Each row of the table corresponds to one of 10 crystals that contain nickel and gives its net spin moment per atom and density of states near the Fermi level. The values were calculated with AM05 using SIESTA. The geometries come from an earlier relaxation with PBEsol and were kept as they were for the present calculations.

```
crystal           structure  net moment per atom (μB)  DOS within 0.2 eV of the Fermi level (states/eV per atom)
Mn5Ni2Pt3            P4/mmm                       2.1                                                      0.654
Fe3NiPt                P4mm                       1.8                                                      0.869
Fe5Ni2Pt3            P4/mmm                       1.6                                                      0.744
FeCo2Ni3               P4mm                       1.3                                                      1.102
Co5Ni2Pt3            P4/mmm                       1.1                                                      1.321
Mn2Ni5Pt             P4/mmm                       1.1                                                      1.179
Co2NiCu                 R3m                       0.9                                                      0.883
Ni7Cu                 Fm-3m                       0.5                                                      1.439
FeNi3B2                Fmm2                       0.3                                                      0.795
CaNiF3     cubic perovskite                       0.2                                                      0.371
```

There is no evident connection between the density of states near the Fermi level and the net spin moment per atom of the crystals listed here. The density of states near the Fermi level is highest for Ni7Cu, with 1.439 states/eV per atom, and lowest for CaNiF3, with 0.371 states/eV per atom.